For each of 10 crystals that contain sodium, the table gives shear modulus, longitudinal speed of sound and formation energy. The values come from calculations with PET-OMat-S+D3(BJ), carried out in UPET 0.3.1.

| crystal | shear modulus (GPa) | longitudinal speed of sound (km/s) | formation energy (eV/atom) |
|---|---|---|---|
| NaLi5Sb2 (P3m1) | 23 | 4.358 | -0.610 |
| Na2MgSe2 (Ibam) | 11 | 3.706 | -1.161 |
| NaBeBi (P6_3/mmc) | 29 | 3.604 | 0.059 |
| Na2Se2S (Cmc2_1) | 13 | 3.596 | -0.700 |
| K2Na2H4SeS3 (Cm) | 6 | 3.509 | -0.781 |
| NaLi5Bi2 (P3m1) | 21 | 3.407 | -0.503 |
| Na3LiGe4 (Pnma) | 11 | 3.378 | -0.217 |
| Na2CdSe2 (Ibam) | 11 | 3.181 | -0.879 |
| CsNaPb2Cl6 (P4/mmm) | 10 | 3.098 | -1.611 |
| CsNaPb2Br6 (P4/mmm) | 9 | 2.725 | -1.369 |

- The highest formation energy in the table belongs to NaBeBi (0.059 eV/atom), the lowest formation energy to CsNaPb2Cl6 (-1.611 eV/atom).
- Where the shear modulus is higher, the formation energy is mostly higher as well.
- Against the trend, NaLi5Sb2, although its shear modulus (23 GPa) is higher than that of Na3LiGe4 (11 GPa), has a formation energy of -0.610 eV/atom, which is lower than the -0.217 eV/atom of Na3LiGe4.
- Among the 3 crystals that contain lithium, the formation energy averages -0.443 eV/atom. The other crystals average -0.920 eV/atom.